Computed density of states near the Fermi level and mean nearest-neighbour distance of crystals of space group P4/mmm

The table lists 14 crystals of space group P4/mmm. For each, it gives the density of states near the Fermi level and mean nearest-neighbour distance. The values were calculated with PBEsol in VASP.

| crystal | DOS within 0.2 eV of the Fermi level (states/eV per atom) | mean nearest-neighbour distance (Å) |
|---|---|---|
| Ti4Co5Ni | 1.1 | 2.4806 |
| Li3Ag2 | 0.3 | 2.7081 |
| Ta3Ru2 | 1.0 | 2.7361 |
| Al4NiCu2Pt | 0.2 | 2.5463 |
| CsGaTc2O6 | 0.7 | 1.9749 |
| Al4Co4NiRu | 0.8 | 2.4545 |
| TiRuPb2O6 | 0.4 | 2.1093 |
| V2ZnAl | 0.7 | 2.5847 |
| ZrTaGe2 | 0.5 | 2.6408 |
| ZnCuH2 | 0.2 | 1.9123 |
| LuYTl6 | 0.5 | 3.2835 |
| Al4NiPtRu2 | 0.3 | 2.5566 |
| TiCo2Ni | 1.0 | 2.5057 |
| Ba2GePbO6 | 0.3 | 2.1474 |

Of all the crystals, LuYTl6 reached the largest mean nearest-neighbour distance: 3.2835 Å. ZnCuH2 had the smallest mean nearest-neighbour distance: 1.9123 Å. Knowing the density of states near the Fermi level did not help to predict the mean nearest-neighbour distance here. The two were not clearly related.